## Calculated mean nearest-neighbour distance and surface energy of films that contain germanium

The mean nearest-neighbour distance and surface energy of 7 films that contain germanium were calculated with MACE-MPA-0 in MACE, and the results are collected in the following table.

```
crystal,crystal structure,film,mean nearest-neighbour distance (Å),surface energy (J/m²)
Tl2CdGeTe4(100),I-42m,8.3 Å,2.88,0.068
ZrGe(100),Pnma,14.0 Å,2.68,1.865
TaGe2(0001),P6_222,9.1 Å,2.67,1.478
CeCu2Ge2(100),I4/mmm,8.2 Å,2.57,1.293
LuNi2Ge2(100),I4/mmm,6.0 Å,2.45,1.342
CoNiSiGe(010),Pmn2_1,16.0 Å,2.31,1.680
ZrGeO4(001),I4_1/a,10.5 Å,1.86,0.890
```

No clear connection between the mean nearest-neighbour distance and the surface energy can be read from these values. The mean nearest-neighbour distance is largest for Tl2CdGeTe4(100), at 2.88 Å, and smallest for ZrGeO4(001), at 1.86 Å.